This table collects calculated reflectance at 589 nm and extinction coefficient at 589 nm for 6 crystals that contain calcium, obtained with LDA as implemented in Elk. The crystal structures were relaxed with HSE06 before these calculations. The mean atomic mass is not a result of the calculations but follows directly from the formula.

| crystal | structure | reflectance at 589 nm (%) | mean atomic mass (u) | extinction coefficient at 589 nm |
|---|---|---|---|---|
| CaAg2S2 | P-3m1 | 25.33 | 64 | 0.37 |
| CaH2 | fluorite | 14.69 | 14 | 0.00 |
| Ca4H7F | P-43m | 12.92 | 16 | 0.09 |
| CaHF | half-Heusler | 8.19 | 20 | 0.00 |
| Ca4H3F5 | P-43m | 7.31 | 22 | 0.00 |
| CaF2 | fluorite | 4.58 | 26 | 0.00 |

In general, a higher reflectance at 589 nm goes with a higher extinction coefficient at 589 nm in this table, though not in every case. Compared with Ca4H7F, CaH2 has the higher reflectance at 589 nm (14.69 % against 12.92 %), but its extinction coefficient at 589 nm, 0.00, is lower than the 0.09 of Ca4H7F. At 25.33 %, the reflectance at 589 nm of CaAg2S2 is the highest in the table, while CaF2 has the lowest, 4.58 %.